The table below lists 8 single layers with their mean nearest-neighbour distance, electron affinity, effective electron mass and effective hole mass, all of them calculated with rev-vdW-DF2 in Quantum ESPRESSO 7.5.

```
crystal    mean nearest-neighbour distance (Å)  electron affinity (eV)  electron mass (mₑ)  hole mass (mₑ)
CdPSe3                                    2.34                   4.499                0.17           0.523
WS2                                       2.42                   4.037                0.32           0.424
PtSnSe2S2                                 2.47                   4.934                0.46           0.513
PtSn2S6                                   2.48                   5.058                0.76           0.506
Ge4TeSeS2                                 2.52                   3.516                0.21           0.390
ZrSn2S6                                   2.58                   5.922                0.65           0.381
ZrSeS                                     2.61                   5.387                0.67           0.209
GeBi2Te4                                  3.04                   4.359                0.10           0.608
```

There is a tendency here: where the electron affinity is larger, the effective electron mass is usually larger too. Compare CdPSe3 with WS2. The electron affinity is larger for CdPSe3 (4.499 eV against 4.037 eV), but the effective electron mass of CdPSe3 is smaller (0.17 mₑ against 0.32 mₑ).